**Crystals of space group P1: density, mean nearest-neighbour distance and band gap**

Listed here are 15 crystals of space group P1 together with their density, mean nearest-neighbour distance and band gap. The values were computed with PBEsol in GPAW.

| crystal | density (g/cm³) | mean nearest-neighbour distance (Å) | band gap (eV) |
|---|---|---|---|
| Si3GeO8 | 2.232 | 1.6440 | 4.76 |
| TeH2O3 | 4.477 | 1.2494 | 3.42 |
| Si2GeSnO8 | 3.407 | 1.6942 | 3.18 |
| Al3In2BN6 | 5.147 | 1.8079 | 2.29 |
| Ti3GeN4O2 | 3.176 | 1.8241 | 2.23 |
| Si10Ge5Sn | 3.647 | 2.3802 | 0.36 |
| MgZn3Cd4O8 | 6.025 | 2.0211 | 0.20 |
| Zn2Sn2SbAsP2 | 5.234 | 2.4437 | 0.15 |
| AuPtGe7Sn | 8.982 | 2.6168 | 0.00 |
| Si2GeC | 3.888 | 2.0266 | 0.00 |
| Si6Ge3Sn2C | 4.274 | 2.2246 | 0.00 |
| Ta3Al2SiC5 | 9.427 | 2.0510 | 0.00 |
| Te5Se | 6.552 | 2.7961 | 0.00 |
| Si4GeC3 | 3.444 | 1.8451 | 0.00 |
| GaIn3Te3Se | 6.793 | 2.9124 | 0.00 |

A larger mean nearest-neighbour distance mostly goes together with a smaller band gap in this table. An exception is found in Si10Ge5Sn and Si4GeC3: the mean nearest-neighbour distance of Si10Ge5Sn is larger (2.3802 Å against 1.8451 Å), but its band gap of 0.36 eV is larger than the 0.00 eV of Si4GeC3. The mean band gap is 2.76 eV among the 5 crystals that contain oxygen and 0.28 eV among the remainder. A nearly equal mean nearest-neighbour distance (1.8241 Å for Ti3GeN4O2, 1.8451 Å for Si4GeC3) does not bring an equal band gap here: the values are 2.23 eV and 0.00 eV.